Elastic constant C44, lattice parameter a and shear modulus for a set of crystals of space group P6/mmm that contain germanium

The following table gives elastic constant C44, lattice parameter a and shear modulus for each of 8 crystals of space group P6/mmm that contain germanium, as calculated at the PET-OMat-S level in UPET 0.3.1.

| crystal | C44 (GPa) | a (Å) | shear modulus (GPa) |
|---|---|---|---|
| LaPd2Ge3 | 14.3 | 5.5601 | 19.44 |
| Fe3Ge2Pb | 56.5 | 5.2740 | 62.18 |
| YCo6Ge6 | 65.8 | 5.0996 | 85.43 |
| FeNiGe2 | 60.2 | 4.9863 | 66.77 |
| VCo6Ge6 | 86.4 | 5.0127 | 94.01 |
| La2Zn3Pd4Ge3 | 29.0 | 5.4525 | 35.16 |
| HfMn6Ge2Sn4 | 57.9 | 5.2911 | 73.97 |
| La2Zn3Ni4Ge3 | 45.5 | 5.3619 | 43.20 |

The shear modulus and the elastic constant C44 tend to rise together: a higher shear modulus usually comes with a higher elastic constant C44. Against this trend, HfMn6Ge2Sn4 has a higher shear modulus than FeNiGe2 (73.97 GPa versus 66.77 GPa), and still the elastic constant C44 of HfMn6Ge2Sn4 is lower: 57.9 GPa against 60.2 GPa. Whether each of these crystals can be made is not answered by calculations of this type, and some exist only on paper.